**Calculated formation energy and minimum optical phonon frequency of crystals that contain lead**

The table below lists the formation energy and minimum optical phonon frequency of 11 crystals that contain lead, calculated at the PBE level with Quantum ESPRESSO.

| crystal | formation energy (eV/atom) | min. optical phonon at Γ (cm⁻¹) |
|---|---|---|
| Mg2Pb (antifluorite) | -0.06 | 164 |
| YPbPS (P4/mmm) | -1.06 | 61 |
| BaPbP (P-6m2) | -0.54 | 59 |
| CdPbF4 (R-3m) | -2.30 | 58 |
| WPb2 (P6_222) | 1.09 | 37 |
| RbPb2PBr2 (P-6m2) | -0.82 | 33 |
| CdPb2As2 (Cmc2_1) | -0.03 | 28 |
| Li2SnPb (P4/mmm) | -0.30 | 23 |
| BaPbPI (Pmm2) | -0.71 | -26 |
| BaCa2PbS (P4/mmm) | -1.03 | -55 |
| BaCa2PbSe (P4/mmm) | -0.90 | -69 |

- In this set of crystals, knowing the formation energy gives little indication of the minimum optical phonon frequency.
- A mean minimum optical phonon frequency of -23 cm⁻¹ is found for the 4 crystals that contain barium, against 58 cm⁻¹ for the remaining crystals.
- The minimum optical phonon frequency ranges from -69 cm⁻¹ for BaCa2PbSe to 164 cm⁻¹ for Mg2Pb.

In the phonon frequencies listed in this table, negative values denote imaginary frequencies, which indicate that the structure is not stable in this form.